## Comparing volume per atom and formation energy across crystals that contain vanadium

We use UPET with PET-OMAD-S to calculate the volume per atom and formation energy of 10 crystals that contain vanadium. The table shows the results.

```json
[
  {"crystal": "Ta3NbV2N6", "structure": "P321", "volume per atom (Å³)": 10.565, "formation energy (eV/atom)": -1.238},
  {"crystal": "V2PC", "structure": "P6_3/mmc", "volume per atom (Å³)": 10.779, "formation energy (eV/atom)": -0.802},
  {"crystal": "V3Pt", "structure": "Pm-3n", "volume per atom (Å³)": 13.419, "formation energy (eV/atom)": -0.453},
  {"crystal": "HfV3", "structure": "Cmmm", "volume per atom (Å³)": 14.928, "formation energy (eV/atom)": 0.167},
  {"crystal": "TiV4Si3", "structure": "I4/mcm", "volume per atom (Å³)": 13.028, "formation energy (eV/atom)": -0.631},
  {"crystal": "Ta2V2SiC3", "structure": "R3m", "volume per atom (Å³)": 11.230, "formation energy (eV/atom)": -0.557},
  {"crystal": "Nb3V2N5", "structure": "Amm2", "volume per atom (Å³)": 9.789, "formation energy (eV/atom)": -1.318},
  {"crystal": "HfVMoC2", "structure": "R3m", "volume per atom (Å³)": 11.777, "formation energy (eV/atom)": -0.500},
  {"crystal": "TaNb2VC4", "structure": "I-4m2", "volume per atom (Å³)": 10.513, "formation energy (eV/atom)": -0.577},
  {"crystal": "ScVSiGe", "structure": "Pmc2_1", "volume per atom (Å³)": 15.507, "formation energy (eV/atom)": -0.521}
]
```

Most crystals follow one pattern here: the higher the formation energy, the larger the volume per atom. Compared with ScVSiGe, V3Pt goes against the trend. It has a higher formation energy, −0.453 eV/atom instead of −0.521 eV/atom, and still its volume per atom of 13.419 Å³ is smaller than the 15.507 Å³ of ScVSiGe. Likewise, Ta2V2SiC3 does not follow the tendency when we compare it with TiV4Si3. Its formation energy is higher, −0.557 eV/atom against −0.631 eV/atom, but its volume per atom is smaller, 11.230 Å³ against 13.028 Å³. Averaged over the 3 crystals that contain niobium, the volume per atom is 10.289 Å³. For the remaining crystals, the mean is 12.953 Å³. The calculations leave open whether each crystal can be made. Some of them are known only on paper.